For 9 crystals that contain magnesium, the mean nearest-neighbour distance, minimum optical phonon frequency and maximum zone-centre phonon frequency without LO shift were calculated in SIESTA at the PBE+D3(BJ) level and are listed below.

| crystal | mean nearest-neighbour distance (Å) | min. optical phonon at Γ (cm⁻¹) | max. phonon at Γ, no LO shift (cm⁻¹) |
|---|---|---|---|
| Mg3ZnO4 (Cmmm) | 2.11 | 152.7 | 559 |
| MgGeN2 (R3m) | 1.90 | 137.0 | 793 |
| MgSnN2 (P3m1) | 2.07 | 122.8 | 642 |
| Mg2PCl (R3m) | 2.48 | 70.6 | 400 |
| MgZnSeS (P3m1) | 2.42 | 64.6 | 365 |
| MgZn6CdS8 (P-42m) | 2.37 | 63.3 | 392 |
| Mg2AsCl (R3m) | 2.55 | 61.3 | 326 |
| MgHg3Te2S2 (P3m1) | 2.63 | 12.2 | 345 |
| Mg3Zn2Se5 (Immm) | 2.66 | -35.0 | 288 |

Mean nearest-neighbour distance ranges from 1.90 Å for MgGeN2 up to 2.66 Å for Mg3Zn2Se5. Crystals with a larger mean nearest-neighbour distance mostly have a lower maximum zone-centre phonon frequency without LO shift, though not in every case. Against the tendency, Mg2PCl shows a larger mean nearest-neighbour distance than MgZnSeS (2.48 Å vs. 2.42 Å), while its maximum zone-centre phonon frequency without LO shift is higher (400 cm⁻¹ vs. 365 cm⁻¹). Imaginary phonon frequencies are reported in this table as negative values. A structure with one or more of them is not stable in this form.